Using SIESTA with revPBE, I calculated the maximum atomic spin moments of 8 crystals that contain antimony, and these are the values. The crystal structures had been relaxed with PBEsol before these calculations. The mean atomic mass is taken from the formula and is not an output of the calculations.

<table>
<tr><th>crystal</th><th>max. spin moment of an atom (μB)</th><th>mean atomic mass (u)</th></tr>
<tr><td>VSbO4 (Cmmm)</td><td>1.7</td><td>39</td></tr>
<tr><td>CrSbO3 (P4mm)</td><td>2.7</td><td>44</td></tr>
<tr><td>Mn2CoCuSb2 (P-4m2)</td><td>3.7</td><td>79</td></tr>
<tr><td>FeSbO3 (P4mm)</td><td>4.0</td><td>45</td></tr>
<tr><td>In2Co3Pd3Sb2 (Pmm2)</td><td>1.2</td><td>97</td></tr>
<tr><td>MnIrSb (half-Heusler)</td><td>3.3</td><td>123</td></tr>
<tr><td>FeSbTeC (Pmn2_1)</td><td>2.2</td><td>79</td></tr>
<tr><td>Fe2SbAs (Amm2)</td><td>1.4</td><td>77</td></tr>
</table>

I find no clear link between the maximum atomic spin moment and the mean atomic mass in this set. At the top of the range in maximum atomic spin moment is FeSbO3 with 4.0 μB, at the bottom In2Co3Pd3Sb2 with 1.2 μB.